The table lists 12 films with (10-10) faces. For each one it gives the density of states near the Fermi level and work function. All values were calculated with PBE in GPAW 26.7.0.

| crystal | crystal structure | film | DOS within 0.2 eV of the Fermi level (states/eV per atom) | work function (eV) |
|---|---|---|---|---|
| BaCu(10-10) | P6_3/mmc | 11.6 Å | 0.8 | 2.646 |
| GaSe(10-10) | NiAs type | 9.9 Å | 0.3 | 4.834 |
| ZrTa2C3(10-10) | P-3m1 | 11.1 Å | 0.3 | 4.410 |
| FeSe(10-10) | wurtzite | 13.5 Å | 1.1 | 4.982 |
| In(10-10) | R-3m | 9.3 Å | 0.5 | 3.869 |
| Hf4Si3C(10-10) | – | 13 Å, C at the surface | 0.3 | 4.043 |
| AlNi(10-10) | R-3m | 6.3 Å | 0.6 | 4.324 |
| TaAl(10-10) | R-3m | 4.2 Å | 0.8 | 4.042 |
| AgPd5(10-10) | – | 14 Å, Ag at the surface | 1.9 | 4.740 |
| Zr2CO(10-10) | R-3m | 5.7 Å | 0.6 | 3.814 |
| Ta2V3Si(10-10) | P6_3/mmc | 12.8 Å | 1.1 | 4.311 |
| CrTe(10-10) | NiAs type | 14.3 Å | 0.5 | 4.498 |

FeSe(10-10) has the largest work function in the table, at 4.982 eV. BaCu(10-10) has the smallest, at 2.646 eV. In this set, the work function does not track the density of states near the Fermi level. The two seem unrelated.